Below are the density, volume per atom and formation energy of 9 crystals that contain arsenic. They were calculated, not measured. The method was MACE-MPA-0, and the program was MACE 0.3.16.

| crystal | density (g/cm³) | volume per atom (Å³) | formation energy (eV/atom) |
|---|---|---|---|
| Ga3Sb3As4P2 (Cm) | 5.2 | 24.79 | -0.0731 |
| RbFe2As2 (I4/mmm) | 5.6 | 20.66 | -0.2730 |
| Al4Ga3As6P (Cm) | 4.1 | 23.11 | -0.4424 |
| Cs4Si2AsP3 (Cm) | 3.7 | 33.60 | -0.4899 |
| Ta3As2P (Imm2) | 11.9 | 16.81 | -0.6195 |
| Pb2As2O7 (Fd-3m) | 7.8 | 13.06 | -1.1832 |
| Sc2AsTe (R-3m) | 5.3 | 23.05 | -1.3233 |
| Cs2Al2As2O7 (Imm2) | 3.8 | 19.63 | -2.2720 |
| Ta4SbAs3O16 (P2) | 6.6 | 13.95 | -2.3320 |

- In most pairs of crystals, the one with the higher density has the smaller volume per atom.
- An exception appears with Ga3Sb3As4P2 and Cs2Al2As2O7. With 5.2 g/cm³, Ga3Sb3As4P2 has the higher density, while Cs2Al2As2O7 has 3.8 g/cm³. The volume per atom of Ga3Sb3As4P2, 24.79 Å³, is larger than the 19.63 Å³ of Cs2Al2As2O7.
- Ga3Sb3As4P2 is denser than Cs2Al2As2O7, although its atoms take up more room. The reason is atomic mass. The atoms of Ga3Sb3As4P2 weigh 78.0 u on average. Those of Cs2Al2As2O7 weigh 44.7 u.
- No crystal in the table exceeds the volume per atom of Cs4Si2AsP3, which is 33.60 Å³. None falls below that of Pb2As2O7, which is 13.06 Å³.